Calculated values of the mean nearest-neighbour distance and density for 18 crystals that contain oxygen are summarized below. The calculations used MACE-MPA-0+D3(BJ) as implemented in MACE. The mean atomic mass needs no calculation, since it follows from the chemical formula alone.

```
crystal             mean atomic mass (u)  mean nearest-neighbour distance (Å)  density (g/cm³)
HfSnPb2O6 (P4mm)                    80.8                                 2.15            9.487
CsInO2 (P6_3/mmc)                   69.9                                 2.46            6.740
PbTiO3 (I4/mcm)                     60.6                                 2.12            8.173
Ba2TaAlO6 (P4/mmm)                  57.9                                 2.15            7.321
LuNbO4 (P2/c)                       55.3                                 1.98            7.778
Cd2GeSnO6 (R3)                      51.2                                 1.99            7.393
Hf2SiGeO8 (Cm)                      48.8                                 1.76            3.131
NbSbO4 (Pmn2_1)                     46.4                                 1.94            4.885
BaSrZrTiO6 (F-43m)                  46.0                                 2.17            5.620
Sr2ZrTiO6 (Pmm2)                    41.0                                 2.09            5.052
MgTaVO6 (Amm2)                      39.1                                 1.81            4.009
Sc3TaO7 (C222_1)                    38.9                                 2.02            5.508
KNbO3 (Amm2)                        36.0                                 2.09            4.474
Mg2Zn3O5 (C2/m)                     32.5                                 2.11            5.554
Cu2SO4 (P2/c)                       31.9                                 1.63            3.996
Sc2SiSnO7 (Cm)                      31.7                                 1.83            4.050
Li2ZrO3 (C2/c)                      25.5                                 2.10            4.203
Mg5ZnO6 (Cmmm)                      23.6                                 2.10            4.148
```

As a rule, though not without exceptions, the crystals with the larger mean nearest-neighbour distances also show the higher densities. An example that departs from the trend is Li2ZrO3. Its mean nearest-neighbour distance of 2.10 Å lies above the 1.98 Å of LuNbO4, yet its density is lower: 4.203 g/cm³ against 7.778 g/cm³. The same kind of deviation appears for Mg5ZnO6 relative to Cd2GeSnO6, since Mg5ZnO6 combines a larger mean nearest-neighbour distance (2.10 Å, compared with 1.99 Å) with a lower density (4.148 g/cm³, compared with 7.393 g/cm³). The mean nearest-neighbour distance hardly distinguishes PbTiO3 from KNbO3, with 2.12 Å and 2.09 Å. Their densities, however, are 8.173 g/cm³ and 4.474 g/cm³. The values of the mean nearest-neighbour distance span a range between Cu2SO4, at 1.63 Å, and CsInO2, at 2.46 Å.